Calculated with r2SCAN+D3(BJ) in VASP, the effective hole mass and band gap of 7 crystals of four elements are collected in the table below. The crystal structures had been relaxed with PBE before these calculations.

```
crystal     structure  hole mass (mₑ)  band gap (eV)
ZnAl6SnN8          Pm            0.78          2.718
MgZnCdS3         P3m1            0.57          2.101
Zn5PbSe3S3       P3m1            0.51          0.971
K2CuBiI6        Fm-3m            0.34          0.525
Ag3Bi2SbS6      P-3m1            0.29          0.447
Al3InSb2P2         Pm            0.21          0.383
Ga3SbAsP           Cm            0.09          0.506
```

In general, a larger effective hole mass goes with a larger band gap in this table. With an effective hole mass of 0.29 mₑ, Ag3Bi2SbS6 exceeds Ga3SbAsP (0.09 mₑ) in this respect, yet the band gap of Ag3Bi2SbS6, 0.447 eV, is smaller than that of Ga3SbAsP, 0.506 eV. On average, the band gap is 1.930 eV for the 3 crystals that contain zinc and 0.465 eV for the rest.